Computed volume per atom, bulk modulus, transverse speed of sound and longitudinal speed of sound for crystals that contain oxygen

We calculated the volume per atom, bulk modulus, transverse speed of sound and longitudinal speed of sound of 13 crystals that contain oxygen with SevenNet-l3i5 in SevenNet, and the results are listed below.

```json
[
  {"crystal": "Mg3CdO4 (Pm-3m)", "volume per atom (Å³)": 11.0, "bulk modulus (GPa)": 156.8, "transverse speed of sound (km/s)": 3.99, "longitudinal speed of sound (km/s)": 7.385},
  {"crystal": "BaSrZrTiO6 (F-43m)", "volume per atom (Å³)": 13.8, "bulk modulus (GPa)": 158.5, "transverse speed of sound (km/s)": 3.80, "longitudinal speed of sound (km/s)": 6.928},
  {"crystal": "TaNbO4 (P2_1/c)", "volume per atom (Å³)": 12.2, "bulk modulus (GPa)": 230.4, "transverse speed of sound (km/s)": 3.07, "longitudinal speed of sound (km/s)": 6.528},
  {"crystal": "ScZnInO4 (R3m)", "volume per atom (Å³)": 13.1, "bulk modulus (GPa)": 139.5, "transverse speed of sound (km/s)": 3.10, "longitudinal speed of sound (km/s)": 6.281},
  {"crystal": "BaZr2SnO6 (Pmm2)", "volume per atom (Å³)": 15.4, "bulk modulus (GPa)": 111.9, "transverse speed of sound (km/s)": 2.99, "longitudinal speed of sound (km/s)": 5.590},
  {"crystal": "Hf3WO8 (Immm)", "volume per atom (Å³)": 12.7, "bulk modulus (GPa)": 198.2, "transverse speed of sound (km/s)": 2.70, "longitudinal speed of sound (km/s)": 5.584},
  {"crystal": "La3ScO6 (R3)", "volume per atom (Å³)": 16.0, "bulk modulus (GPa)": 110.0, "transverse speed of sound (km/s)": 2.77, "longitudinal speed of sound (km/s)": 5.404},
  {"crystal": "NbRuPb2O6 (P4/mmm)", "volume per atom (Å³)": 13.4, "bulk modulus (GPa)": 162.4, "transverse speed of sound (km/s)": 2.68, "longitudinal speed of sound (km/s)": 5.312},
  {"crystal": "SrCaIr2O6 (Amm2)", "volume per atom (Å³)": 12.2, "bulk modulus (GPa)": 148.4, "transverse speed of sound (km/s)": 2.72, "longitudinal speed of sound (km/s)": 5.269},
  {"crystal": "Li4ZrS3O (Cmc2_1)", "volume per atom (Å³)": 18.0, "bulk modulus (GPa)": 39.9, "transverse speed of sound (km/s)": 2.64, "longitudinal speed of sound (km/s)": 5.106},
  {"crystal": "BaPbO3 (cubic perovskite)", "volume per atom (Å³)": 16.5, "bulk modulus (GPa)": 102.8, "transverse speed of sound (km/s)": 2.76, "longitudinal speed of sound (km/s)": 4.822},
  {"crystal": "Rb2Hf2O5 (P4/mmm)", "volume per atom (Å³)": 16.8, "bulk modulus (GPa)": 90.1, "transverse speed of sound (km/s)": 2.53, "longitudinal speed of sound (km/s)": 4.696},
  {"crystal": "Ag8OF3 (P-3m1)", "volume per atom (Å³)": 15.5, "bulk modulus (GPa)": 84.3, "transverse speed of sound (km/s)": 1.50, "longitudinal speed of sound (km/s)": 3.616}
]
```

If you sort the crystals by bulk modulus, the volume per atom generally falls as you go, if not at every single step. Hf3WO8 goes against this: its bulk modulus is higher than that of Mg3CdO4 (198.2 GPa against 156.8 GPa), yet its volume per atom is larger (12.7 Å³ against 11.0 Å³). Mg3CdO4 and BaSrZrTiO6 have nearly the same bulk modulus (156.8 GPa and 158.5 GPa), but their volume per atom differs clearly (11.0 Å³ against 13.8 Å³).